Maximum zone-centre phonon frequency without LO shift and volume per atom results for crystals that contain bismuth

The table below lists the maximum zone-centre phonon frequency without LO shift and volume per atom of 11 crystals that contain bismuth, calculated with PET-MAD-S 1.6 in UPET.

```
crystal           max. phonon at Γ, no LO shift (cm⁻¹)  volume per atom (Å³)
Cu3BiP (P-6m2)                                  470.30                  19.5
AgBiF4 (Cmmm)                                   433.44                  18.1
Ca4BiPO (I4mm)                                  385.28                  24.3
Al2BiAs (P3m1)                                  346.93                  27.4
Na6BiN (P-6m2)                                  281.41                  23.8
Ge2Bi2S5 (Cm)                                   280.29                  26.0
CaMg2Bi2 (P-3m1)                                230.15                  30.4
Mg3Bi2 (P-3m1)                                  229.60                  28.0
BaAgBi (P-6m2)                                  134.07                  33.7
AuBi4 (Ccce)                                     99.89                  29.9
BaHgBi (P-6m2)                                   92.58                  36.2
```

The upper end of the maximum zone-centre phonon frequency without LO shift range was 470.30 cm⁻¹, for Cu3BiP. The lower end was 92.58 cm⁻¹, for BaHgBi. As a rule, where the maximum zone-centre phonon frequency without LO shift was higher, the volume per atom was smaller. Cu3BiP and AgBiF4 went against this trend. Cu3BiP had the higher maximum zone-centre phonon frequency without LO shift of the two (470.30 cm⁻¹ against 433.44 cm⁻¹), yet its volume per atom was larger: 19.5 Å³ against 18.1 Å³.